# On the bulk modulus and mean nearest-neighbour distance of crystals of space group P-31m

In this section we turn to 10 crystals of space group P-31m, whose bulk modulus and mean nearest-neighbour distance were calculated with MACE-MPA-0 using MACE 0.3.16 and are set out in the table below.

| crystal | bulk modulus (GPa) | mean nearest-neighbour distance (Å) |
|---|---|---|
| NiAuSn2 | 86.39 | 2.69 |
| Zr4Al2CO | 122.57 | 2.45 |
| HfMo5N6 | 374.37 | 2.19 |
| AlIn5Ag6O12 | 107.95 | 2.10 |
| AlGaIn2O4 | 129.04 | 2.06 |
| LiAlPb2O6 | 132.80 | 2.04 |
| PbAs2O6 | 104.00 | 1.95 |
| ScGa2In3Cu6O12 | 129.73 | 1.93 |
| AlGa2In3Cu6O12 | 129.10 | 1.92 |
| Mn2FeC6N6 | 78.72 | 1.37 |

In this table the mean nearest-neighbour distance does not follow the bulk modulus in any evident manner.